**Crystals of space group P-43m that contain selenium: band gaps**

The data cover 6 crystals of space group P-43m that contain selenium. Their band gaps were computed in FLEUR at the LDA (VWN) level. Before these calculations, all structures were relaxed with PBEsol. The mean atomic mass was taken from the formula, not from the calculations.

\begin{tabular}{lrr}
\hline
crystal & mean atomic mass (u) & band gap (eV) \\
\hline
Cd4Se3S & 89.83 & 0.4 \\
ZnCd3Se4 & 89.81 & 0.5 \\
Cd4SeS3 & 78.10 & 0.7 \\
VCu3Se4 & 69.68 & 0.8 \\
TaCu3Se4 & 85.93 & 1.5 \\
Zn4SeS3 & 54.58 & 1.7 \\
\hline
\end{tabular}

A larger band gap tends to go with a lower mean atomic mass. The rule does not hold for every pair. TaCu3Se4 and Cd4SeS3 form an exception. The band gap of TaCu3Se4 is 1.5 eV, against 0.7 eV for Cd4SeS3. The mean atomic mass of TaCu3Se4 is 85.93 u, which is higher than the 78.10 u of Cd4SeS3. The 3 crystals that contain cadmium have a mean band gap of 0.5 eV. The other crystals have a mean of 1.3 eV. Among these crystals, the band gap is largest for Zn4SeS3 (1.7 eV). It is smallest for Cd4Se3S (0.4 eV).